Calculated substitution energy, gap between filled and empty levels and maximum atomic spin moment of point defects in crystals that contain oxygen

Below are calculated values of substitution energy, gap between filled and empty levels and maximum atomic spin moment for 10 point defects in crystals that contain oxygen. All calculations used HSE06 in the unnamed plane-wave code.

```
crystal,crystal structure,defect,substitution energy (eV),gap between filled and empty levels (eV),max. spin moment of an atom (μB)
MgAl2O4,Cmcm,"Ni-doped, cell of 70 atoms",5.25,2.713,0.9
Sr4SnO6,R-3c,"Ga-doped, cell of 44 atoms",2.13,0.568,0.2
YGaO3,Pnma,"P-doped, cell of 40 atoms",8.01,2.041,0.4
SiO2,P4_12_12,"Pd-doped, cell of 24 atoms",11.09,1.838,0.7
LiLa2FeO6,R-3,"Rh-doped, cell of 40 atoms",2.08,1.518,2.7
ZrSiO4,I4_1/a,"As-doped, cell of 24 atoms",9.32,1.607,0.3
Sr2SnO4,Cmce,"Bi-doped, cell of 28 atoms",3.42,0.953,0.2
ZrO2,P2_1/c,"Bi-doped, cell of 48 atoms",9.15,1.043,0.2
PbTiO3,P4mm,"Sc-doped, cell of 40 atoms",-3.89,0.694,0.3
SrTiO3,I4/mcm,"Si-doped, cell of 40 atoms",10.75,1.550,0.7
```

Most crystals with a larger maximum atomic spin moment also show a larger gap between filled and empty levels. The tendency does not hold for Rh-doped LiLa2FeO6 and P-doped YGaO3. Although Rh-doped LiLa2FeO6 has the larger maximum atomic spin moment, 2.7 μB against 0.4 μB, its gap between filled and empty levels of 1.518 eV is smaller than the 2.041 eV of P-doped YGaO3.